Calculated values (PBEsol, VASP) of the maximum atomic spin moment, volume per atom and effective electron mass for 6 crystals of space group R-3m follow. The formula alone determines the mean atomic mass given in the table.

```
crystal    mean atomic mass (u)  max. spin moment of an atom (μB)  volume per atom (Å³)  electron mass (mₑ)
NaCrS2                     34.8                             2.889                17.372                0.81
MnO                        35.5                             4.263                10.403                0.32
BaMnF6                     38.3                             2.688                13.530                4.27
SrEu2P2O8                  44.7                             6.677                12.478                1.35
CrCuS2                     44.9                             2.810                17.596                0.80
BaNiSe2                    88.5                             1.111                23.490                1.27
```

Crystals with a larger volume per atom mostly have a smaller maximum atomic spin moment. NaCrS2 and BaMnF6 do not fit. The volume per atom is larger for NaCrS2 (17.372 Å³ against 13.530 Å³), while the maximum atomic spin moment of NaCrS2 is larger (2.889 μB against 2.688 μB).